Using UPET 0.3.1 at the PET-OMat-S level, the surface energy and mean nearest-neighbour distance were worked out for 15 films that contain gallium, as the table shows.

| crystal | crystal structure | film | surface energy (J/m²) | mean nearest-neighbour distance (Å) |
|---|---|---|---|---|
| AlGa5N6(10-10) | P31m | 14.4 Å | 1.68 | 1.91 |
| TiGa(110) | P4/mmm | 21.6 Å | 1.38 | 2.80 |
| ScZrGa2(110) | Pmmm | 4.8 Å | 1.23 | 2.86 |
| ZrGa3(100) | I4/mmm | 4.0 Å | 1.23 | 2.64 |
| CaGa2(11-20) | P6_3/mmc | 4.5 Å | 0.84 | 2.76 |
| GaP(110) | zinc blende | 11.6 Å | 0.74 | 2.36 |
| Al2GaAs3(100) | I-4m2 | 6.0 Å | 0.69 | 2.47 |
| Ga3In2As5(100) | C2 | 9.2 Å | 0.67 | 2.57 |
| AlGa3As3P(010) | Cm | 6.0 Å | 0.67 | 2.42 |
| Al2Ga2AsP3(010) | Cm | 3.9 Å | 0.61 | 2.33 |
| AlGa4SbAs4(100) | Imm2 | 6.2 Å | 0.57 | 2.51 |
| Al2Ga3Sb5(11-20) | R3m | 6.6 Å | 0.50 | 2.68 |
| Ga3Sb2P(010) | Imm2 | 12.5 Å | 0.44 | 2.49 |
| AlGa2InSb4(11-20) | R3m | 8.8 Å | 0.42 | 2.71 |
| GaBAs2(11-20) | P3m1 | 3.7 Å | 0.30 | 2.14 |

At one end of the range was ScZrGa2(110), with a mean nearest-neighbour distance of 2.86 Å. At the other was AlGa5N6(10-10), with 1.91 Å. In this table, the surface energy and the mean nearest-neighbour distance showed no clear relation to each other.